# Gap between filled and empty levels and distance to the site's neighbours calculated for sulfur-doped crystals that contain selenium

For 10 sulfur-doped crystals that contain selenium, the gap between filled and empty levels and distance to the site's neighbours were calculated with PBEsol using VASP, and the results are collected in the table.

```
crystal      crystal structure                            defect  gap between filled and empty levels (eV)  mean distance to neighbours (Å)
Pb6Te5Se                  P2/m         S-doped, cell of 24 atoms                                     0.407                           3.0780
Ca2TeSe                 P4/mmm         S-doped, cell of 32 atoms                                     1.393                           2.9725
Sn2TeSe                   R-3m         S-doped, cell of 28 atoms                                     0.000                           2.9188
NaInSe2                   R-3m         S-doped, cell of 28 atoms                                     1.092                           2.8138
LiSbSe2                      –  S-doped, sheet, cell of 32 atoms                                     0.166                           2.6964
CdSe               zinc blende         S-doped, cell of 32 atoms                                     0.500                           2.5417
Zn4CdSe5                   R3m         S-doped, cell of 30 atoms                                     0.978                           2.4482
Al3CuAs2Se2              P-4m2         S-doped, cell of 32 atoms                                     0.000                           2.4342
ZnSe                  wurtzite         S-doped, cell of 36 atoms                                     1.304                           2.3470
FeSe2                     Pnnm         S-doped, cell of 24 atoms                                     0.322                           2.3274
```

Comparing the gap between filled and empty levels with the distance to the site's neighbours gave no clear pattern for the crystals in the table.